Crystals that contain silicon: calculated band gaps

Calculations with VASP at the HSE12s level supply the band gaps of the 9 crystals that contain silicon assembled in the table. The crystal structures used here had previously been relaxed with HSE06. The column of mean atomic masses derives from the formulas and not from the calculations.

| crystal | mean atomic mass (u) | band gap (eV) |
|---|---|---|
| Sr3SiO (Pnma) | 61.39 | 0.694 |
| AlSiP3 (Pnma) | 29.60 | 0.806 |
| Ag2HgSiTeSe3 (Cm) | 101.12 | 0.860 |
| Zn4SiSn3P8 (C2) | 55.85 | 1.968 |
| SnSiO4 (P4_122) | 35.13 | 5.026 |
| SnSiO4 (F-43m) | 35.13 | 5.381 |
| SnSiO4 (P6_3mc) | 35.13 | 5.394 |
| Si3SnO8 (P3m1) | 27.58 | 5.558 |
| SiO2 (P6_3/mmc) | 20.03 | 7.494 |

Of the crystals in the table, SiO2 has the largest band gap, at 7.494 eV, while Sr3SiO has the smallest, at 0.694 eV. In most of these crystals a higher mean atomic mass is matched by a smaller band gap, although this holds as a tendency rather than a rule. One departure from the trend concerns Zn4SiSn3P8 and AlSiP3. Although the mean atomic mass of Zn4SiSn3P8 is higher, at 55.85 u compared with 29.60 u, its band gap is larger, 1.968 eV against 0.806 eV.